This table contains maximum gap near the Fermi level, maximum shift of a host atom and outward shift of the neighbours of 7 point defects in crystals that contain tellurium, computed at the PBEsol level with VASP.

```
crystal,crystal structure,defect,max. gap near the Fermi level (eV),max. shift of a host atom (Å),mean outward shift of neighbours (Å)
Sn4TeS7,R3m,"S-on-Sn antisite (next to 5 S and 1 Te), cell of 24 atoms",0.282,0.3,-0.047
ZnCdTe2,I-42d,"Zn vacancy, cell of 31 atoms",0.940,0.2,-0.189
Zn6TeSeS4,P3m1,"Te-on-S antisite (site 4 of 4), cell of 36 atoms",0.340,0.2,0.218
LiSbTe2,P-3m1,"Sb-on-Te antisite, cell of 36 atoms",0.481,0.1,-0.040
TeSO6,R-3,"S-on-Te antisite, cell of 32 atoms",0.657,0.7,-0.150
MgZnCd3Te5,R3m,"Zn-on-Te antisite (next to 3 Cd and 1 Zn), cell of 30 atoms",0.603,0.3,-0.129
CdTe,zinc blende,"Te-on-Cd antisite, cell of 32 atoms",0.555,0.3,0.170
```

Crystals with a larger outward shift of the neighbours mostly have a smaller maximum gap near the Fermi level. Not all crystals follow this pattern. For the Te-on-Cd antisite in CdTe, the outward shift of the neighbours is 0.170 Å and thus larger than the −0.047 Å of the S-on-Sn antisite in Sn4TeS7, while the maximum gap near the Fermi level of the Te-on-Cd antisite in CdTe (0.555 eV) is larger than that of the S-on-Sn antisite in Sn4TeS7 (0.282 eV). At the top of the range in outward shift of the neighbours stands the Te-on-S antisite in Zn6TeSeS4 with 0.218 Å. At the bottom stands the Zn vacancy in ZnCdTe2 with −0.189 Å.